Overview of the calculated density of states near the Fermi level, lattice parameter a and formation energy of crystals of space group R-3m that contain germanium

For 6 crystals of space group R-3m that contain germanium, the density of states near the Fermi level, lattice parameter a and formation energy were calculated with rev-vdW-DF2 using Quantum ESPRESSO 7.5, and the results are given in the table. The column of mean atomic masses is given by the formula of each crystal rather than by the calculations.

| crystal | DOS within 0.2 eV of the Fermi level (states/eV per atom) | a (Å) | mean atomic mass (u) | formation energy (eV/atom) |
|---|---|---|---|---|
| In2GeTe4 | 0.298 | 4.2818 | 116.1 | -0.20 |
| GePb | 0.462 | 3.4697 | 139.9 | 0.17 |
| Sc2GeTe4 | 1.023 | 3.9213 | 96.1 | -0.29 |
| GeSb2S4 | 0.411 | 3.4808 | 63.5 | -0.14 |
| Al2GeTe4 | 0.492 | 3.9443 | 91.0 | -0.09 |
| TaGe | 0.736 | 2.8470 | 126.8 | 0.44 |

The largest lattice parameter a in the table is found for In2GeTe4 (4.2818 Å), and the smallest lattice parameter a for TaGe (2.8470 Å). An inverse relation between lattice parameter a and formation energy is seen: the crystals with a larger lattice parameter a mostly show a lower formation energy. Counter to the trend, In2GeTe4 shows a formation energy of -0.20 eV/atom, which is higher than the -0.29 eV/atom found for Sc2GeTe4, even though In2GeTe4 has the larger lattice parameter a (4.2818 Å against 3.9213 Å).